For 8 bismuth-doped crystals that contain nitrogen, Quantum ESPRESSO calculations at the PBE level give the change in volume per atom, substitution energy and distance to the site's neighbours shown below.

```
crystal,crystal structure,defect,change in volume (%),substitution energy (eV),mean distance to neighbours (Å)
HfTi2NbN4,P3m1,"Bi-doped, cell of 32 atoms",4.2,8.1,2.3675
ZrTi2N3,Immm,"Bi-doped, cell of 30 atoms",4.6,7.7,2.3654
ZrHfTi2N4,I-4m2,"Bi-doped, cell of 32 atoms",4.2,7.6,2.3674
ZrHfTiN3,P3m1,"Bi-doped, cell of 24 atoms",3.5,7.4,2.4148
ZrHfCN,P4/mmm,"Bi-doped, cell of 32 atoms",2.5,6.9,2.4467
NbN,WC type,"Bi-doped, cell of 36 atoms",2.3,6.4,2.4459
MgHf2IN3,P4/mmm,"Bi-doped, cell of 28 atoms",2.1,6.4,2.3901
Mg2SiSnN4,I-4,"Bi-doped, cell of 32 atoms",4.0,5.2,2.3861
```

A higher substitution energy tends to go with a larger change in volume per atom. Compare Bi-doped ZrHfCN with Bi-doped Mg2SiSnN4. With 6.9 eV, Bi-doped ZrHfCN has the higher substitution energy (against 5.2 eV), yet its change in volume per atom of 2.5 % is smaller than the 4.0 % of Bi-doped Mg2SiSnN4. Averaged over the 4 crystals that contain titanium, the substitution energy is 7.7 eV. Over the remaining crystals it is 6.2 eV.

All defects are neutral, with energies referring to atoms exchanged with the pure elements.